Using GPAW 26.7.0 at the PBE level, the band gaps were obtained for 6 crystals of 5 elements. They are listed below. All structures were first relaxed using LDA. Unlike the other columns, the mean atomic mass comes directly from the formula.

```
crystal        structure  band gap (eV)  mean atomic mass (u)
AgAuHgSiTe4          I-4           0.00                   130
NbGa4Fe2WGe4       I-42m           0.00                    80
AgAuHgSiSe4          I-4           0.00                   106
Cs2Zn2Sb2SeS5         Cm           0.87                    73
BaSrZrPbO6          Pmmm           2.01                    62
Ba6Na2TaBiO12        R-3           2.43                    66
```

Where the band gap is larger, the mean atomic mass is mostly lower. The tendency does not hold for Ba6Na2TaBiO12 and BaSrZrPbO6. Although Ba6Na2TaBiO12 has the larger band gap of the two (2.43 eV, 2.01 eV), its mean atomic mass of 66 u is higher than the 62 u of BaSrZrPbO6.